# Fermi velocity and density for crystals of three elements

Calculated values of Fermi velocity and density for 12 crystals of three elements follow. Method: AM05. Program: Quantum ESPRESSO.

```json
[
  {"crystal": "MoSiC2 (P-4m2)", "mean Fermi velocity (×10⁵ m/s)": 3.973, "density (g/cm³)": 5.30},
  {"crystal": "TiAl2Ag (P-6m2)", "mean Fermi velocity (×10⁵ m/s)": 3.807, "density (g/cm³)": 5.43},
  {"crystal": "NbVC2 (P-6m2)", "mean Fermi velocity (×10⁵ m/s)": 4.497, "density (g/cm³)": 5.95},
  {"crystal": "TiPdSi2 (Pmmm)", "mean Fermi velocity (×10⁵ m/s)": 4.432, "density (g/cm³)": 6.35},
  {"crystal": "NbVC2 (R-3m)", "mean Fermi velocity (×10⁵ m/s)": 4.923, "density (g/cm³)": 7.06},
  {"crystal": "Li2AlPt (F-43m)", "mean Fermi velocity (×10⁵ m/s)": 8.695, "density (g/cm³)": 7.28},
  {"crystal": "InAgO (P4/mmm)", "mean Fermi velocity (×10⁵ m/s)": 7.079, "density (g/cm³)": 7.72},
  {"crystal": "ZnHgP (half-Heusler)", "mean Fermi velocity (×10⁵ m/s)": 6.994, "density (g/cm³)": 8.22},
  {"crystal": "ZnHgAs (half-Heusler)", "mean Fermi velocity (×10⁵ m/s)": 7.257, "density (g/cm³)": 8.60},
  {"crystal": "Ag2HgSn (F-43m)", "mean Fermi velocity (×10⁵ m/s)": 9.939, "density (g/cm³)": 11.11},
  {"crystal": "CaCdAu2 (Heusler)", "mean Fermi velocity (×10⁵ m/s)": 9.460, "density (g/cm³)": 11.13},
  {"crystal": "YInAu2 (Heusler)", "mean Fermi velocity (×10⁵ m/s)": 8.479, "density (g/cm³)": 12.14}
]
```

- In most cases, the density is higher where the Fermi velocity is higher.
- One case against the trend: for Li2AlPt the Fermi velocity is 8.695 ×10⁵ m/s and the density is 7.28 g/cm³, for ZnHgP the Fermi velocity is 6.994 ×10⁵ m/s and the density is 8.22 g/cm³. The higher Fermi velocity here comes with the lower density.
- Of all entries, YInAu2 shows the highest density (12.14 g/cm³) and MoSiC2 the lowest density (5.30 g/cm³).